## Table of net spin moments per atom for crystals that contain zinc

Values of net spin moments per atom are given for 9 crystals that contain zinc. They were obtained from HSEsol calculations run in VASP 6.6.1. The atomic positions and cell shapes come from an earlier relaxation with PBEsol. Unlike the other columns, the mean atomic mass requires no calculation beyond the formula.

```
crystal        structure  mean atomic mass (u)  net moment per atom (μB)
VZn4N4             P-43m                 40.94                     0.111
Mn2ZnTe3           P-3m1                 93.01                     1.590
ZnCuO2             P-4m2                 40.23                     0.249
Nd2TiZnO6         P4/mmm                 49.77                     0.600
GdZn           CsCl type                111.31                     3.869
Zn5CoO6             P3m1                 40.15                     0.250
Nd2VZnO6          P4/mmm                 50.08                     0.700
MnZn           CsCl type                 60.16                     1.947
Ca2ZnCoSi4O12         C2                 25.44                     0.150
```

The net spin moment per atom ranges from 0.111 μB for VZn4N4 to 3.869 μB for GdZn. A higher mean atomic mass mostly goes with a larger net spin moment per atom in these crystals. The trend does not hold for VZn4N4 relative to Zn5CoO6: mean atomic mass 40.94 u against 40.15 u, net spin moment per atom 0.111 μB against 0.250 μB. The crystal with the higher mean atomic mass thus has the smaller net spin moment per atom. Within the table, the 5 crystals that contain oxygen show a mean net spin moment per atom of 0.390 μB, compared with 1.879 μB for those that do not.